Calculated band gap, mean nearest-neighbour distance and density of crystals of space group R32

Calculations with PBE in the unnamed plane-wave code provided the band gap, mean nearest-neighbour distance and density for the 10 crystals of space group R32 in the following table.

```json
[
  {"crystal": "NaBe2BO3F2", "band gap (eV)": 5.60, "mean nearest-neighbour distance (Å)": 1.5923, "density (g/cm³)": 2.3},
  {"crystal": "Sr3EuSi8", "band gap (eV)": 0.00, "mean nearest-neighbour distance (Å)": 2.6709, "density (g/cm³)": 3.8},
  {"crystal": "VInO3", "band gap (eV)": 0.00, "mean nearest-neighbour distance (Å)": 2.0542, "density (g/cm³)": 6.1},
  {"crystal": "SrGeSe3", "band gap (eV)": 0.00, "mean nearest-neighbour distance (Å)": 2.7130, "density (g/cm³)": 4.6},
  {"crystal": "KBe2BO3F2", "band gap (eV)": 6.01, "mean nearest-neighbour distance (Å)": 1.6105, "density (g/cm³)": 2.3},
  {"crystal": "RbBe2BO3F2", "band gap (eV)": 5.91, "mean nearest-neighbour distance (Å)": 1.6222, "density (g/cm³)": 2.8},
  {"crystal": "LaTi2BiO6", "band gap (eV)": 0.00, "mean nearest-neighbour distance (Å)": 2.1034, "density (g/cm³)": 7.2},
  {"crystal": "Zn5Sn", "band gap (eV)": 0.00, "mean nearest-neighbour distance (Å)": 2.6752, "density (g/cm³)": 6.6},
  {"crystal": "BaLa2TiO6", "band gap (eV)": 2.30, "mean nearest-neighbour distance (Å)": 2.1128, "density (g/cm³)": 5.1},
  {"crystal": "CsBe2BO3F2", "band gap (eV)": 5.92, "mean nearest-neighbour distance (Å)": 1.6387, "density (g/cm³)": 3.2}
]
```

Crystals with a larger band gap mostly have a lower density. This does not hold for BaLa2TiO6 and Sr3EuSi8. The band gap of BaLa2TiO6 is larger (2.30 eV against 0.00 eV), while its density is higher (5.1 g/cm³ against 3.8 g/cm³). Replacing one element by the next heavier member of its group does not move the band gap consistently one way: NaBe2BO3F2 5.60 eV, KBe2BO3F2 6.01 eV, RbBe2BO3F2 5.91 eV, CsBe2BO3F2 5.92 eV. The 4 crystals that contain beryllium have a mean band gap of 5.86 eV, while the others average 0.38 eV.

Band gaps calculated with PBE are usually smaller than measured ones. As calculated with PBE, volumes are usually slightly above measured values, so the densities are slightly low. These results say nothing about whether each crystal can be made. Several exist only on paper.